Calculations with PET-OMAD-S+D3(BJ) in UPET 0.3.1 were carried out for 8 crystals that contain sulfur. The resulting lattice thermal conductivity at 300 K and bulk modulus are summarized in the table.

```
crystal           lattice thermal conductivity at 300 K (W/(m K))  bulk modulus (GPa)
Be2SeS (I-42d)                                               68.1                  89
ZnBeS2 (Pmc2_1)                                              25.2                  89
MgZn5S6 (Pmm2)                                               18.7                  77
SrS (rock salt)                                              13.0                  57
Zn5Te2Se2S (R3m)                                              8.7                  63
Mg2Cd2TeS3 (R3m)                                              3.0                  54
Cd5Te2Se2S (R3m)                                              2.4                  52
MgZnHgS3 (P3m1)                                               1.7                  67
```

In most cases, the lattice thermal conductivity at 300 K is higher where the bulk modulus is higher. Counter to the trend, MgZnHgS3 shows a lattice thermal conductivity at 300 K of 1.7 W/(m K), which is lower than the 13.0 W/(m K) found for SrS, even though MgZnHgS3 has the higher bulk modulus (67 GPa against 57 GPa).